Crystals of the WC type: lattice parameter c, elastic constant C12 and shear modulus

Below are 11 crystals of the WC type. For each, the table gives lattice parameter c, elastic constant C12 and shear modulus as calculated with PBEsol in VASP 6.6.1.

| crystal | c (Å) | C12 (GPa) | shear modulus (GPa) |
|---|---|---|---|
| CuRh | 4.2606 | 176.0 | 79 |
| LiMg | 5.0323 | 32.5 | 9 |
| HfS | 3.4066 | 105.5 | 103 |
| ZrS | 3.4285 | 98.0 | 95 |
| LaY | 5.8074 | 18.8 | 17 |
| TaC | 2.8587 | 183.9 | 147 |
| NbAs | 3.4722 | 100.2 | 107 |
| ZrTe | 3.8566 | 63.0 | 63 |
| AlCu | 4.0335 | 87.7 | 53 |
| SnS | 3.7586 | 37.8 | 15 |
| CoRh | 4.1347 | 166.9 | 125 |

Shear modulus ranges from 9 GPa for LiMg to 147 GPa for TaC. There is a tendency here. Crystals with a higher elastic constant C12 usually have a higher shear modulus. CuRh goes against this: its elastic constant C12 is higher than that of NbAs (176.0 GPa against 100.2 GPa), yet its shear modulus is lower (79 GPa against 107 GPa).